# Maximum shift of a host atom and defect formation energy, boron interstitials

12 boron interstitials. Columns: maximum shift of a host atom and defect formation energy. Values calculated with PBEsol, run in the unnamed plane-wave code.

| crystal | crystal structure | defect | max. shift of a host atom (Å) | defect formation energy (eV) |
|---|---|---|---|---|
| Ti6NO2 | P-31m | B interstitial, cell of 28 atoms | 0.09 | -0.417 |
| Pd | I4/mmm | B interstitial, +1% biaxial strain in the (001) plane, cell of 28 atoms | 0.10 | -1.082 |
| ThLuAl6 | P-6m2 | B interstitial, cell of 25 atoms | 0.11 | 1.198 |
| Ni8CO | P4/mmm | B interstitial, cell of 41 atoms | 0.14 | -0.500 |
| LaAu | Cmcm | B interstitial, −0.5% biaxial strain in the (001) plane, cell of 25 atoms | 0.17 | 1.150 |
| LaPtBi | half-Heusler | B interstitial, cell of 25 atoms | 0.20 | 3.336 |
| TiSi | Pnma | B interstitial, cell of 33 atoms | 0.23 | 1.309 |
| IrO2 | P4_2/mnm | B interstitial, cell of 25 atoms | 0.32 | 0.509 |
| HfZn2 | cubic Laves | B interstitial, cell of 25 atoms | 0.60 | 1.389 |
| Li | fcc | B interstitial, cell of 37 atoms | 0.69 | 1.843 |
| NiTe | NiAs type | B interstitial, +0.5% biaxial strain in the (0001) plane, cell of 33 atoms | 1.02 | 2.777 |
| ZrN | I4/mmm | B interstitial, +1.6% biaxial strain in the (001) plane, cell of 33 atoms | 1.49 | 3.351 |

- The B interstitial in ZrN has the largest maximum shift of a host atom in the table, 1.49 Å. The B interstitial in Ti6NO2 has the smallest, 0.09 Å.
- In most rows a larger maximum shift of a host atom goes with a higher defect formation energy.
- The B interstitial in HfZn2 and the B interstitial in LaPtBi go against the trend. Maximum shift of a host atom: 0.60 Å and 0.20 Å. Defect formation energy: 1.389 eV and 3.336 eV, so the defect formation energy of the B interstitial in HfZn2 is lower.

Reference for the defect energies is the pure elements, with which atoms are exchanged. All defects are neutral.